## Computed values of formation energy, Young's modulus and transverse speed of sound for crystals that contain sulfur

Calculations with PBE in the unnamed plane-wave code were carried out for 21 crystals that contain sulfur. The table gives the resulting formation energy, Young's modulus and transverse speed of sound.

```
crystal,structure,formation energy (eV/atom),Young's modulus (GPa),transverse speed of sound (km/s)
Sb2Te2S,P2_1/m,-0.1358,18.7,1.194
Ag3SI,R3,-0.1315,27.4,1.218
AuPS4,I-4,-0.0300,30.7,1.708
Hg3TeS2,I-4m2,-0.1327,34.8,1.318
Cd3TeS2,I-4m2,-0.5619,41.6,1.752
MgCd2Se2S,I-4m2,-0.8434,43.4,1.909
ZnHg2TeS2,Imm2,-0.3048,48.0,1.650
Mg3ZnSe3S,R3m,-1.1432,50.3,2.369
Sn4Se5S3,Cm,-0.3457,52.1,2.052
NbCu3Se3S,R3m,-0.5535,57.2,2.150
CuInS2,Pmn2_1,-0.4398,61.5,2.250
Pb4Te2SeS,P2/m,-0.4711,64.1,1.812
Hf4SeS7,R3m,-1.5348,70.1,2.203
Ge4SeS7,R3m,-0.1660,75.7,2.765
MgCu2SiS4,Pmn2_1,-0.7181,76.8,2.943
Mg2ZrTiS6,R3,-1.3793,82.6,3.190
GaCuSeS,P-4,-0.5255,82.8,2.564
ZnS,P6_3mc,-0.8208,85.8,2.875
LuSc3S4,Pm-3m,-1.8714,134.2,3.252
CsS2O6,R-3m,-0.5817,150.5,3.523
Ba2Hf2S3O3,Fmmm,-2.5043,158.4,3.135
```

In most cases, a crystal with a higher formation energy has a lower transverse speed of sound. Comparing Ge4SeS7 with Cd3TeS2 gives a counterexample. The formation energy is higher for Ge4SeS7 (-0.1660 eV/atom against -0.5619 eV/atom), while the transverse speed of sound is higher (2.765 km/s against 1.752 km/s). Of the crystals in the table, AuPS4 has the highest formation energy (-0.0300 eV/atom) and Ba2Hf2S3O3 the lowest (-2.5043 eV/atom).